Each of the 7 sheets that contain arsenic in the table has been treated with rev-vdW-DF2 in VASP 6.6.1, and the density of states near the Fermi level, energy above the bulk, mean nearest-neighbour distance and layer spacing given there are the results of these calculations.

```
crystal          form  DOS within 0.2 eV of the Fermi level (states/eV per atom)  energy above the bulk (J/m²)  mean nearest-neighbour distance (Å)  layer spacing (Å)
Fe2AsI       2 layers                                                      0.673                          0.59                                 2.49              6.168
CoNiAsI      2 layers                                                      0.879                          0.43                                 2.33              6.570
VGe2As       3 layers                                                      0.573                          0.70                                 2.50              6.709
In2BiAs      3 layers                                                      0.312                          0.69                                 2.91              4.939
CrAsSe4      2 layers                                                      0.486                          0.45                                 2.48              5.742
Mn2As3P2Cl3  2 layers                                                      0.249                          0.50                                 2.41              5.430
Fe2AsCl      3 layers                                                      0.511                          0.37                                 2.42              6.033
```

No crystal in the table exceeds VGe2As in layer spacing (6.709 Å), and none falls below In2BiAs (4.939 Å). Broadly speaking, layer spacing and density of states near the Fermi level move together: the crystals whose layer spacing is larger mostly show a higher density of states near the Fermi level. Counter to this trend, the layer spacing of VGe2As (6.709 Å) is larger than that of Fe2AsI (6.168 Å), and yet the density of states near the Fermi level of VGe2As (0.573 states/eV per atom) is lower than that of Fe2AsI (0.673 states/eV per atom).